# Net spin moment per atom and volume per atom for a set of crystals that contain iron

Using PBE+U as implemented in VASP 6.6.1, the net spin moment per atom and volume per atom of 9 crystals that contain iron were calculated. The results are shown below. Unlike the other columns, the mean atomic mass comes from the formula alone and not from the calculations.

| crystal | structure | mean atomic mass (u) | net moment per atom (μB) | volume per atom (Å³) |
|---|---|---|---|---|
| CaFe2Sb3O8 | Ama2 | 46.1 | 0.0 | 16.3 |
| GdGa2Fe4 | Pnnm | 74.3 | 0.1 | 15.2 |
| NaFe2SnF9 | C2/c | 32.6 | 0.0 | 13.9 |
| Sr2FeSbO6 | C2/m | 44.9 | 0.0 | 12.9 |
| Cr3FeO7 | R-3 | 29.4 | 0.2 | 11.7 |
| LiFe5O4F8 | Cmmm | 27.9 | 0.3 | 11.2 |
| Na4Cr3Fe3O12 | F222 | 27.6 | 1.0 | 11.0 |
| FeCo3Ag4O8 | R-3m | 49.5 | 0.3 | 11.0 |
| YFe4Ni3O12 | Im-3 | 34.0 | 1.1 | 10.4 |

The net spin moment per atom and the volume per atom tend to move in opposite directions: a larger net spin moment per atom usually comes with a smaller volume per atom. GdGa2Fe4 goes against this trend. Its net spin moment per atom is larger than that of Sr2FeSbO6, 0.1 μB against 0.0 μB. Yet its volume per atom is larger, 15.2 Å³ against 12.9 Å³.

The calculations say nothing about whether all of these crystals can be made. A number of them are known only in theory.